# Mean nearest-neighbour distance and density for a set of crystals that contain tantalum

The mean nearest-neighbour distance and density in this table were calculated for 14 crystals that contain tantalum with PET-OMAD-S. The calculations were run in UPET 0.3.1. The mean atomic mass follows from the formula, so it is not a calculated result. Calculations of this kind do not show whether all of these crystals can be made, and some of them exist only on paper.

```
crystal	mean atomic mass (u)	mean nearest-neighbour distance (Å)	density (g/cm³)
HfTi2Ta3N6 (Pmm2)	75.1	2.15	12.132
TaAu (CsCl type)	189.0	2.82	18.105
ZrTi2Ta2VC6 (P3m1)	56.0	2.17	8.860
TaZnSb2 (R3m)	122.5	2.63	7.052
TaNb5C6 (P-6m2)	59.8	2.25	8.767
Ta6SnPb (Pm-3)	176.5	2.70	15.941
Ta3Si5C8 (P-4)	48.7	1.94	6.881
TiTa2B6 (R-3m)	52.7	1.97	9.950
HfTaV2N4 (P3m1)	64.7	2.11	11.145
Ta2WC3 (C2/m)	97.0	2.19	15.034
Ta6SiSn (Pm-3)	154.1	2.63	14.854
Ta2AsP (Pmm2)	116.9	2.54	11.916
Sc2TaBiN4 (P-6m2)	67.0	2.22	9.275
TaMoN2 (Pmma)	76.2	2.17	12.492
```

The mean nearest-neighbour distance ranges from 1.94 Å for Ta3Si5C8 to 2.82 Å for TaAu. Crystals with a larger mean nearest-neighbour distance mostly also have a higher mean atomic mass. TaNb5C6 goes against this trend. Its mean nearest-neighbour distance is larger than that of TaMoN2, 2.25 Å against 2.17 Å. Yet its mean atomic mass is lower, 59.8 u against 76.2 u. The tendency is broken again by ZrTi2Ta2VC6 and HfTaV2N4. With 2.17 Å, the mean nearest-neighbour distance of ZrTi2Ta2VC6 is larger than the 2.11 Å of HfTaV2N4, whereas its mean atomic mass is lower, at 56.0 u compared with 64.7 u.